### How films that contain gallium differ in electron affinity, ionisation energy and minimum direct gap

The table below lists the electron affinity, ionisation energy and minimum direct gap of 13 films that contain gallium, all calculated with PBE+D3(BJ) in VASP. The atoms sit where a prior relaxation with PBEsol placed them.

```
crystal,crystal structure,film,electron affinity (eV),ionisation energy (eV),minimum direct gap (eV)
GaCuSe2(110),I-42d,7.9 Å,4.00,5.123,1.12
GaP(11-20),wurtzite,5.7 Å,4.56,5.651,1.51
Al2GaSb2As(100),Imm2,4.2 Å,3.69,5.162,1.57
GaAs(110),zinc blende,4.0 Å,3.67,5.185,1.72
GaInSbAs(11-20),R3m,4.3 Å,3.70,4.925,1.50
Ga2InSb2As(11-20),P3m1,8.6 Å,3.90,4.628,0.91
AlGa2As3(11-20),P3m1,6.0 Å,4.87,5.096,0.57
GaAlSb2(11-20),R3m,8.7 Å,4.05,4.669,1.01
GaCuTeS(11-20),R3m,7.9 Å,4.06,4.788,1.09
Al2GaP3(010),Imm2,17.4 Å,4.39,5.537,1.68
Ga3SbAs2(100),I-4m2,4.1 Å,3.86,4.824,0.96
GaIn2Sb3(11-20),P3m1,9.0 Å,3.87,4.535,0.87
Ga3InP4(010),Cm,9.8 Å,4.26,5.260,1.36
```

GaP(11-20) tops the list for ionisation energy with 5.651 eV, while GaIn2Sb3(11-20) comes last with 4.535 eV. Where the ionisation energy is higher, the minimum direct gap is mostly larger too. AlGa2As3(11-20) and GaAlSb2(11-20) go against this tendency. AlGa2As3(11-20) has the higher ionisation energy (5.096 eV against 4.669 eV), yet its minimum direct gap is smaller than that of GaAlSb2(11-20): 0.57 eV compared with 1.01 eV.